The table lists mean nearest-neighbour distances for 17 crystals of space group Fmmm, calculated at the PBE level with SIESTA. The mean atomic mass requires no calculation beyond the formula.

| crystal | mean atomic mass (u) | mean nearest-neighbour distance (Å) |
|---|---|---|
| Zr2CN | 52.1 | 2.314 |
| AlCuPt | 95.2 | 2.498 |
| VW2Si6 | 65.2 | 2.597 |
| W2MoSi6 | 70.2 | 2.617 |
| Ti2Zn3Rh3 | 75.1 | 2.631 |
| TaW2Si6 | 79.7 | 2.643 |
| NbW2Si6 | 69.9 | 2.644 |
| VMo4 | 86.9 | 2.677 |
| Rb2P3 | 52.8 | 2.736 |
| Ti3W4 | 125.6 | 2.739 |
| AgW4 | 168.6 | 2.739 |
| NbW2Mo2 | 130.5 | 2.743 |
| WMo2 | 125.2 | 2.745 |
| W3Mo2 | 148.7 | 2.747 |
| W2Mo | 154.5 | 2.752 |
| TiW4 | 156.6 | 2.753 |
| NbW2 | 153.5 | 2.755 |

Crystals with a higher mean atomic mass mostly have a larger mean nearest-neighbour distance as well. Compared with Rb2P3, AlCuPt has a higher mean atomic mass, 95.2 u against 52.8 u, but a smaller mean nearest-neighbour distance, 2.498 Å against 2.736 Å. Among these crystals, NbW2 shows the largest mean nearest-neighbour distance and Zr2CN the smallest, with 2.755 Å and 2.314 Å.